Each row of the table is one of 11 crystals of space group P4/mmm, and the columns give the bulk modulus, mean nearest-neighbour distance, transverse speed of sound and shear modulus. These numbers were not measured but calculated, with PBEsol in VASP 6.6.1.

```
crystal,bulk modulus (GPa),mean nearest-neighbour distance (Å),transverse speed of sound (km/s),shear modulus (GPa)
Al5RhMo2,161.6,2.6916,3.333,67
Li2ClF,45.0,2.2966,3.643,30
Na2HF,35.8,2.3430,3.471,26
Li2HI,23.4,2.6570,2.332,16
SrLa,20.3,3.7515,1.402,9
Al6CuW,119.6,2.7118,2.216,28
SrCa2AsN,60.5,2.5940,3.634,50
Ba2TeSe,35.5,3.3807,1.966,20
BaPbF4,69.6,2.5828,1.959,25
La2SbP,65.5,3.1135,2.509,37
CdPb,51.1,3.2918,0.952,9
```

The mean nearest-neighbour distance spans a range from 2.2966 Å for Li2ClF up to 3.7515 Å for SrLa. These are the smallest and largest values in the table. There is a tendency in the table: where the transverse speed of sound is higher, the mean nearest-neighbour distance is usually smaller. It is a tendency, not a strict law, so some crystals may not follow it.

La2SbP does not follow this pattern. Its transverse speed of sound of 2.509 km/s is higher than the 1.959 km/s of BaPbF4, yet its mean nearest-neighbour distance, 3.1135 Å, is larger than that of BaPbF4 (2.5828 Å). It is instructive to compare Ba2TeSe with BaPbF4. Their transverse speed of sound is almost the same (1.966 km/s and 1.959 km/s), yet the mean nearest-neighbour distance is 3.3807 Å for Ba2TeSe and 2.5828 Å for BaPbF4.